## Minimum direct gap, electron affinity and ionisation energy for a set of sheets that contain lead

This table covers 7 sheets that contain lead. The columns give minimum direct gap, electron affinity and ionisation energy, calculated with LDA using PySCF 2.15.1. These calculations start from structures already relaxed with rev-vdW-DF2.

```
crystal           form  minimum direct gap (eV)  electron affinity (eV)  ionisation energy (eV)
PbSnS2        2 layers                      1.3                     3.3                   4.312
CdPb3O4       2 layers                      1.5                     3.1                   4.344
PbO           2 layers                      2.1                     2.8                   4.638
PbSe          2 layers                      1.0                     3.8                   4.752
PbSb2Te4      2 layers                      0.4                     4.6                   5.024
SnPbO2        4 layers                      1.7                     4.3                   5.060
PbBi2Te4  single layer                      1.2                     4.6                   5.585
```

The largest minimum direct gap belongs to PbO. The smallest belongs to PbSb2Te4. On the whole, the minimum direct gap drops as the electron affinity rises. SnPbO2 and PbSnS2 go against the tendency. The electron affinity is larger for SnPbO2, at 4.3 eV against 3.3 eV. Its minimum direct gap is still larger, at 1.7 eV against 1.3 eV.